For 10 crystals of two elements I computed minimum direct gaps at the r2SCAN level in VASP. The table gives the values. Before these calculations, I had relaxed the crystal structures with HSE06+D3. The mean atomic mass is not a result of the calculations. It follows directly from the formula.

\begin{tabular}{lrrr}
\hline
crystal & structure & mean atomic mass (u) & minimum direct gap (eV) \\
\hline
CF4 & C2/c & 17.60 & 10.37 \\
CS2 & Pbcn & 25.38 & 3.41 \\
SnS2 & R-3m & 60.94 & 1.80 \\
SnS2 & P6\_3mc & 60.94 & 1.99 \\
Al2Se5 & C2/m & 64.12 & 1.80 \\
As2Se3 & C2/m & 77.35 & 0.81 \\
MoSe2 & P6\_3/mmc & 84.63 & 1.60 \\
InBr3 & C2/m & 88.63 & 3.31 \\
Te2C & Pbcn & 89.07 & 1.19 \\
HgO & C2/c & 108.29 & 1.68 \\
\hline
\end{tabular}

The minimum direct gap and the mean atomic mass tend to move in opposite directions: a larger minimum direct gap usually comes with a lower mean atomic mass. An exception is HgO: its minimum direct gap (1.68 eV) is larger than that of As2Se3 (0.81 eV), yet its mean atomic mass (108.29 u) is higher than that of As2Se3 (77.35 u). I separated the 3 crystals that contain carbon from the rest. Their mean minimum direct gap is 4.99 eV, that of the rest 1.86 eV.